**Selenium vacancies in crystals that contain selenium: outward shift of the neighbours, maximum gap near the Fermi level, defect formation energy and maximum shift of a host atom**

We ran optB88-vdW in CP2K 2026.2 on 6 selenium vacancies in crystals that contain selenium. What came out is the outward shift of the neighbours, maximum gap near the Fermi level, defect formation energy and maximum shift of a host atom you see in the table.

```
crystal	crystal structure	defect	mean outward shift of neighbours (Å)	max. gap near the Fermi level (eV)	defect formation energy (eV)	max. shift of a host atom (Å)
PtSn3Se8	P2/m	Se vacancy (site 3 of 4), cell of 23 atoms	0.038	0.3	1.1	0.60
Pb4TeSe3	Cmmm	Se vacancy (site 2 of 2), cell of 31 atoms	-0.048	0.2	2.4	0.15
WMoSe4	P-6m2	Se vacancy (next to 3 Mo), −1.6% biaxial strain in the (0001) plane, cell of 23 atoms	-0.059	0.4	2.5	0.07
Sb4Te2Se3S	Cm	Se vacancy (site 3 of 3), cell of 29 atoms	-0.122	0.5	1.5	0.50
Zn2SeS	R3m	Se vacancy (site 1 of 2), cell of 31 atoms	-0.191	1.4	3.3	0.94
BaSe3	P-42_1m	Se vacancy (6-fold site), cell of 31 atoms	-0.726	0.7	0.9	0.80
```

The maximum gap near the Fermi level runs from 0.2 eV for the Se vacancy in Pb4TeSe3 up to 1.4 eV for the Se vacancy in Zn2SeS. The maximum gap near the Fermi level and the outward shift of the neighbours mostly pull in opposite directions. The crystals with the larger maximum gap near the Fermi level tend to have the smaller outward shift of the neighbours. The trend isn't perfect. Compare the Se vacancy in PtSn3Se8 with the Se vacancy in Pb4TeSe3. Maximum gap near the Fermi level: 0.3 eV and 0.2 eV. Outward shift of the neighbours: 0.038 Å and -0.048 Å. So the Se vacancy in PtSn3Se8 has the larger maximum gap near the Fermi level, but its outward shift of the neighbours is larger. The defects are neutral. Their energies are for atoms exchanged with the pure elements.